We calculated the elastic constant C11, minimum optical phonon frequency and elastic constant C13 for 11 crystals of space group I4mm and collected the results in the table below. The method was PET-OMat-S, and the program was UPET.

```
crystal     C11 (GPa)  min. optical phonon at Γ (cm⁻¹)  C13 (GPa)
MnAlMo            322                           241.99      137.2
AlNiCu            160                           194.40      132.3
CoNi2Pd2          299                            94.47      145.5
HfTi3CrN5         443                            93.86      127.5
DyCo2GeSn         163                            93.64       82.8
HfW2Si3Ge3        253                            85.82       83.7
Fe2Co3Ni2         312                            79.11      133.2
Fe2NiPt2          236                            77.71      187.2
MgRhGe3            89                            64.41       62.9
InCuSn             84                            40.23       33.0
GaAuSn             63                            21.75       56.1
```

The minimum optical phonon frequency and the elastic constant C11 tended to move together. Crystals whose minimum optical phonon frequency was higher mostly had an elastic constant C11 that was higher. Not all crystals followed this. Compared with Fe2Co3Ni2, AlNiCu had a higher minimum optical phonon frequency, 194.40 cm⁻¹ against 79.11 cm⁻¹, and still a lower elastic constant C11, 160 GPa against 312 GPa. It was also useful to average by group. For the 3 crystals that contain tin, the mean minimum optical phonon frequency came to 51.87 cm⁻¹, compared with 116.47 cm⁻¹ for the remaining crystals.

Calculations like these did not tell us whether all of these crystals can actually be made. Some of them exist only on paper.